The table lists the band gaps of 10 crystals that contain aluminium, calculated with LAK in VASP 6.6.1. Geometries were taken from a prior relaxation with PBE. The mean atomic mass requires no calculation, since it is fixed by the chemical formula.

\begin{tabular}{lrrr}
\hline
crystal & structure & mean atomic mass (u) & band gap (eV) \\
\hline
AlB3N4 & P3m1 & 14 & 4.532 \\
GaAl3N4 & P3m1 & 26 & 4.133 \\
Al7As3P4 & R3m & 38 & 2.101 \\
AlInAsP & Pmm2 & 62 & 1.822 \\
AlBBi2O6 & P4/mmm & 55 & 1.440 \\
AlSn2N & P6\_3/mmc & 70 & 0.000 \\
BaHfAl4 & F-43m & 71 & 0.000 \\
AlIr & CsCl type & 110 & 0.000 \\
Al2CoPt & P4/mmm & 77 & 0.000 \\
TiAlCoNi & P4mm & 48 & 0.000 \\
\hline
\end{tabular}

The data show a tendency for the band gap to be smaller in crystals whose mean atomic mass is higher. The tendency does not hold for AlInAsP relative to TiAlCoNi: with 62 u against 48 u, AlInAsP has the higher mean atomic mass, but its band gap of 1.822 eV is larger than that of TiAlCoNi, 0.000 eV. The mean band gap is 2.888 eV among the 3 crystals that contain nitrogen and 0.766 eV among the remainder.